Survey of elastic constant C12, Young's modulus and maximum zone-centre phonon frequency without LO shift in crystals that contain magnesium

The table below lists the elastic constant C12, Young's modulus and maximum zone-centre phonon frequency without LO shift of 6 crystals that contain magnesium, all calculated with SevenNet-0 in SevenNet.

<table>
<tr><th>crystal</th><th>structure</th><th>C12 (GPa)</th><th>Young's modulus (GPa)</th><th>max. phonon at Γ, no LO shift (cm⁻¹)</th></tr>
<tr><td>MgSb2O6</td><td>P-42_1m</td><td>124</td><td>189.36</td><td>772</td></tr>
<tr><td>Mg4SiGeO8</td><td>I-4</td><td>79</td><td>106.18</td><td>875</td></tr>
<tr><td>Mg3ZnSe4</td><td>Pm-3m</td><td>49</td><td>84.36</td><td>204</td></tr>
<tr><td>Mg3GaN</td><td>Pm-3m</td><td>48</td><td>53.65</td><td>281</td></tr>
<tr><td>MgZn5Te6</td><td>R3</td><td>34</td><td>38.60</td><td>246</td></tr>
<tr><td>MgAu</td><td>CsCl type</td><td>81</td><td>33.94</td><td>163</td></tr>
</table>

The maximum zone-centre phonon frequency without LO shift spans from 163 cm⁻¹ for MgAu up to 875 cm⁻¹ for Mg4SiGeO8. Crystals with a higher maximum zone-centre phonon frequency without LO shift mostly have a higher Young's modulus as well, though the trend is not strict. Compare Mg4SiGeO8 with MgSb2O6: the maximum zone-centre phonon frequency without LO shift is higher for Mg4SiGeO8 (875 cm⁻¹ against 772 cm⁻¹), while the Young's modulus is lower (106.18 GPa against 189.36 GPa).